Calculated values of change in volume per atom, gap between filled and empty levels, distance to the site's neighbours and maximum atomic spin moment for point defects in crystals that contain oxygen

The following table holds the change in volume per atom, gap between filled and empty levels, distance to the site's neighbours and maximum atomic spin moment of 9 point defects in crystals that contain oxygen. Each value was obtained from a PBEsol calculation in the unnamed code.

```
crystal      crystal structure                                          defect  change in volume (%)  gap between filled and empty levels (eV)  mean distance to neighbours (Å)  max. spin moment of an atom (μB)
Lu4S5O                      C2                                           5% As                 0.583                                     0.478                             2.80                               0.3
K2Ag2SiGeO6                 C2                      Ni-doped, cell of 36 atoms                −2.335                                     0.379                             1.95                               0.8
ZrO2                    Pca2_1                      Sb-doped, cell of 48 atoms                 0.659                                     0.190                             2.21                               0.2
Gd2O3                     Ia-3                      Cl-doped, cell of 40 atoms                 2.218                                     0.131                             2.68                               6.8
NaTi2BiO6                   R3                      In-doped, cell of 40 atoms                 2.616                                     0.050                             2.09                               0.1
PbTiO3                    P4mm  4.17% P, +2% biaxial strain in the (001) plane                 4.558                                     0.000                             2.32                               0.3
YVO4                    I4_1/a                      Ti-doped, cell of 24 atoms                 0.849                                     0.000                             1.83                               0.1
K2TaSbO6                P4/mmm                                         16.7% N                 2.119                                     0.000                             2.02                               0.6
BaWO4                   I4_1/a                      Cs-doped, cell of 24 atoms                 4.054                                     0.000                             2.92                               0.1
```

The change in volume per atom and the gap between filled and empty levels broadly run in opposite directions. The tendency does not hold for In-doped NaTi2BiO6 and Ti-doped YVO4. Although the change in volume per atom is larger for In-doped NaTi2BiO6, at 2.616 % compared with 0.849 %, its gap between filled and empty levels of 0.050 eV is larger than the 0.000 eV of Ti-doped YVO4.